## Calculated volume per atom and density of states near the Fermi level for crystals of four elements

We ran AM05 calculations in VASP for 14 crystals of four elements. The table shows the resulting volume per atom and density of states near the Fermi level. Note on the mass column: these values come from the formulas, not from the calculations.

| crystal | mean atomic mass (u) | volume per atom (Å³) | DOS within 0.2 eV of the Fermi level (states/eV per atom) |
|---|---|---|---|
| K2LiFeH6 (P4/mmm) | 14.7 | 11.4 | 0.538 |
| Ti3VWC5 (R3m) | 43.8 | 9.7 | 0.316 |
| Sc3Al3Ga2Ni (P-62m) | 46.0 | 16.7 | 0.309 |
| TiNbAl2Cu4 (P4/mmm) | 56.1 | 13.5 | 0.493 |
| LaMnPO (P4/nmm) | 60.2 | 16.3 | 0.588 |
| LiNi3Cu3Sn (Amm2) | 61.5 | 12.1 | 0.488 |
| TaSi2Ge2C (P3m1) | 65.7 | 15.3 | 0.352 |
| TaVMoC2 (R3m) | 70.4 | 11.2 | 0.626 |
| AlNiRuMo (P4mm) | 70.7 | 13.0 | 0.732 |
| TiTaPb2O6 (P4/mmm) | 73.9 | 12.7 | 0.291 |
| ZrHfCN (P4/mmm) | 73.9 | 12.0 | 0.232 |
| TaCr2WP4 (Amm2) | 74.1 | 13.3 | 0.450 |
| CoNiPtRu3 (P4mm) | 102.7 | 12.6 | 1.354 |
| InGeBiTe4 (I-4m2) | 129.5 | 31.1 | 0.375 |

Knowing the density of states near the Fermi level tells little about the volume per atom here. The density of states near the Fermi level ranges from 0.232 states/eV per atom for ZrHfCN to 1.354 states/eV per atom for CoNiPtRu3.